### Films with (010) faces compared by surface energy and mean nearest-neighbour distance

What follows is a table of surface energy and mean nearest-neighbour distance for 10 films with (010) faces, all of it calculated with MACE-MPA-0 in MACE.

| crystal | crystal structure | film | surface energy (J/m²) | mean nearest-neighbour distance (Å) |
|---|---|---|---|---|
| Zr2NbMoC4(010) | C2/m | 4.8 Å | 2.85 | 2.177 |
| ZrTi5N6(010) | C2/m | 4.6 Å | 2.82 | 2.092 |
| GaAl3N4(010) | Cm | 6.3 Å | 1.94 | 1.846 |
| AgMo(010) | P2_1/m | 10.2 Å | 1.58 | 2.588 |
| ZrNbZn2(010) | Amm2 | 4.7 Å | 1.52 | 2.609 |
| TiAl4Co(010) | Amm2 | 5.9 Å | 1.50 | 2.535 |
| La2ScInO6(010) | P2_1/c | 8.8 Å | 1.04 | 2.147 |
| NbAlO4(010) | Pbcn | 16.9 Å | 0.91 | 1.867 |
| Mg2CdO3(010) | Immm | 6.7 Å | 0.58 | 2.166 |
| Al2GaInSb4(010) | Cm | 6.6 Å | 0.44 | 2.681 |

Knowing the surface energy of a crystal in this table does not help much in guessing its mean nearest-neighbour distance.